None of the numbers below were measured. The volume per atom and maximum zone-centre phonon frequency without LO shift of these 16 crystals of space group P-6m2 were calculated with r2SCAN in the unnamed plane-wave code.

```
crystal    volume per atom (Å³)  max. phonon at Γ, no LO shift (cm⁻¹)
SrPtSb                     27.0                                   186
Mg2BrCl3                   26.7                                   341
K2ZnCdP2                   26.1                                   326
Ge3Sn                      25.8                                   279
InCu2Sn                    18.4                                   221
Nb4Se3S                    17.4                                   370
Ag3Rh                      16.3                                   191
TiAgPt2                    15.9                                   301
KCaCO3F                    14.2                                  1475
Ni2SeS                     14.2                                   243
Mo2AsN                     12.9                                   446
LuGaIn2O6                  12.8                                   689
HfNbC2                     12.3                                   682
Zr2HfNbN4                  11.6                                   653
Ta2Nb3N5                   10.8                                   628
NbRuN2                     10.5                                   539
```

SrPtSb has the largest volume per atom in the table, at 27.0 Å³, and NbRuN2 the smallest, at 10.5 Å³. There is a clear tendency here for a higher maximum zone-centre phonon frequency without LO shift to come with a smaller volume per atom. The trend does not hold for Mg2BrCl3 and Ag3Rh. With 341 cm⁻¹ against 191 cm⁻¹, Mg2BrCl3 is the one whose maximum zone-centre phonon frequency without LO shift is higher, but its volume per atom is larger (26.7 Å³ against 16.3 Å³). Among the 4 crystals that contain nitrogen, the mean volume per atom is 11.4 Å³. The remaining crystals average 18.9 Å³.